Density and volume per atom, computed for crystals of four elements

For 12 crystals of four elements, this entry gives density and volume per atom as obtained from PBEsol calculations in VASP.

\begin{tabular}{lrr}
\hline
crystal & density (g/cm³) & volume per atom (Å³) \\
\hline
RbKTiCl6 (F-43m) & 2.716 & 26.2 \\
AlIn2Sb2P5 (Cm) & 4.426 & 24.6 \\
Y3SiGeF (P-4m2) & 4.674 & 22.9 \\
Nb2VMoS8 (Pm) & 4.680 & 17.4 \\
LiMgInNi (F-43m) & 5.539 & 15.3 \\
In5AsP2N2 (I-4m2) & 5.719 & 21.5 \\
ZrZnCu2Se4 (Ama2) & 5.991 & 20.8 \\
Al3Ga3Bi2N4 (Cm) & 6.817 & 15.5 \\
Sr2Au3PdGe4 (I2\_12\_12\_1) & 9.395 & 20.6 \\
TiTaNb2N4 (P4/mmm) & 9.546 & 10.2 \\
Au4PBrO4 (C2/m) & 9.813 & 16.3 \\
CrW2Mo5N8 (Pm) & 10.852 & 9.7 \\
\hline
\end{tabular}

Of the crystals listed, CrW2Mo5N8 has the highest density, 10.852 g/cm³, and RbKTiCl6 the lowest, 2.716 g/cm³. Crystals with a larger volume per atom tend to have a lower density.

Compared with LiMgInNi, Sr2Au3PdGe4 has a larger volume per atom, 20.6 Å³ against 15.3 Å³. Even so, its density of 9.395 g/cm³ is higher than that of LiMgInNi, 5.539 g/cm³. Density is mean atomic mass over volume per atom. For Sr2Au3PdGe4 the volume per atom is larger than for LiMgInNi, but the mean atomic mass, 116.3 u against 51.2 u, is larger by more, so Sr2Au3PdGe4 ends up denser. Close in volume per atom at 20.8 Å³ and 20.6 Å³, ZrZnCu2Se4 and Sr2Au3PdGe4 stand well apart in density, at 5.991 g/cm³ and 9.395 g/cm³.